The 11 copper-doped crystals in this table are compared by distance to the site's neighbours and substitution energy. The calculations used PBE and were run in the unnamed plane-wave code.

| crystal | crystal structure | defect | mean distance to neighbours (Å) | substitution energy (eV) |
|---|---|---|---|---|
| Zn5CdO6 | P3m1 | Cu-doped, cell of 36 atoms | 1.9996 | 2.529 |
| ZnSb2O4 | P4_2/mbc | Cu-doped, cell of 28 atoms | 2.1584 | 1.959 |
| CoNi3Si8 | Cmmm | Cu-doped, cell of 24 atoms | 2.4090 | 1.876 |
| CoPtSi2 | Pmc2_1 | Cu-doped, cell of 32 atoms | 2.5662 | 1.337 |
| Ni2B | I4/mcm | Cu-doped, cell of 24 atoms | 2.4890 | 0.575 |
| AlNi | R-3m | Cu-doped, +1.6% biaxial strain in the (0001) plane, cell of 32 atoms | 2.6599 | 0.562 |
| HgS | wurtzite | Cu-doped, cell of 36 atoms | 2.3236 | 0.337 |
| AlAg6Sn | Pmm2 | Cu-doped, cell of 32 atoms | 2.8943 | 0.193 |
| FeCoPd2 | Pmmm | Cu-doped, cell of 32 atoms | 2.6988 | 0.090 |
| Au | fcc | Cu-doped, cell of 27 atoms | 2.8860 | -0.036 |
| Pt | fcc | Cu-doped, cell of 27 atoms | 2.7664 | -0.455 |

The distance to the site's neighbours ranges from 1.9996 Å for Cu-doped Zn5CdO6 to 2.8943 Å for Cu-doped AlAg6Sn. Sorted by distance to the site's neighbours, the crystals fall roughly into the reverse order by substitution energy. A larger distance to the site's neighbours usually comes with a lower substitution energy. The tendency does not hold for Cu-doped CoPtSi2 and Cu-doped HgS. The distance to the site's neighbours of Cu-doped CoPtSi2, 2.5662 Å, is larger than that of Cu-doped HgS, 2.3236 Å, but its substitution energy, 1.337 eV, is higher than the 0.337 eV of Cu-doped HgS. The tendency is also broken by Cu-doped AlAg6Sn and Cu-doped Pt. Although the distance to the site's neighbours of Cu-doped AlAg6Sn is larger, at 2.8943 Å against 2.7664 Å, its substitution energy of 0.193 eV is higher than the -0.455 eV of Cu-doped Pt.